Work function, density of states near the Fermi level and maximum atomic spin moment of films with (100) faces

Values for work function, density of states near the Fermi level and maximum atomic spin moment of 8 films with (100) faces come from revPBE calculations run in SIESTA. Relaxation was done separately, with PBEsol.

| crystal | crystal structure | film | work function (eV) | DOS within 0.2 eV of the Fermi level (states/eV per atom) | max. spin moment of an atom (μB) |
|---|---|---|---|---|---|
| NbFeO4(100) | Cmmm | 13.0 Å | 5.64 | 0.37 | 3.8 |
| ZrTiCoSi2(100) | I-4m2 | 5.6 Å | 3.52 | 0.78 | 0.8 |
| SrFe2O3(100) | Cmmm | 7.7 Å | 2.50 | 0.64 | 3.4 |
| Fe4Ni(100) | C2/m | 17.2 Å | 3.62 | 0.94 | 2.9 |
| FeCoNi(100) | I4mm | 3.7 Å | 3.66 | 1.14 | 2.9 |
| CrNi3(100) | I4/mmm | 5.2 Å | 4.18 | 1.47 | 3.2 |
| NiCu(100) | C2/m | 12.1 Å | 4.84 | 1.11 | 0.3 |
| TiNbO4(100) | I-4m2 | 3.9 Å | 3.61 | 0.37 | 0.0 |

- Here the maximum atomic spin moment and the work function look unrelated.
- For the 4 entries that contain iron, the maximum atomic spin moment averages 3.2 μB. The remaining ones average 1.1 μB.
- At 3.8 μB, the maximum atomic spin moment of NbFeO4(100) is the largest here. The maximum atomic spin moment of TiNbO4(100), 0.0 μB, is the smallest.